## A table of formation energy and maximum atomic spin moment for crystals of space group I4_1/amd

The table below lists the formation energy and maximum atomic spin moment of 11 crystals of space group I4_1/amd, calculated with PBEsol in VASP 6.6.1. The mean atomic mass is not a calculated result. It follows directly from the formula.

| crystal | formation energy (eV/atom) | max. spin moment of an atom (μB) | mean atomic mass (u) |
|---|---|---|---|
| HoAgTe2 | -0.86 | 3.6 | 132.00 |
| HoAgS2 | -1.34 | 3.6 | 84.23 |
| NiPd | 0.05 | 0.8 | 82.56 |
| Co3Ni2Pt | -0.03 | 1.7 | 81.54 |
| Mn3GaCo4 | -0.12 | 2.6 | 58.78 |
| LiGdO2 | -2.92 | 6.8 | 49.05 |
| DyVO4 | -3.03 | 4.9 | 46.24 |
| TbVO4 | -3.07 | 5.8 | 45.64 |
| CdFe2O4 | -1.18 | 3.7 | 41.16 |
| Na2NiCl4 | -1.19 | 1.4 | 35.21 |
| V2ZnO4 | -2.13 | 1.5 | 33.04 |

As a rule, the higher the formation energy, the smaller the maximum atomic spin moment, though not without exceptions. One pair that goes against it is HoAgTe2 (formation energy -0.86 eV/atom, maximum atomic spin moment 3.6 μB) and V2ZnO4 (formation energy -2.13 eV/atom, maximum atomic spin moment 1.5 μB). HoAgTe2 has the higher formation energy, yet its maximum atomic spin moment is larger. Averaged over the 5 crystals that contain oxygen, the formation energy is -2.47 eV/atom. The remaining crystals average -0.58 eV/atom. Start with the extremes: the formation energy is highest for NiPd, at 0.05 eV/atom, and lowest for TbVO4, at -3.07 eV/atom.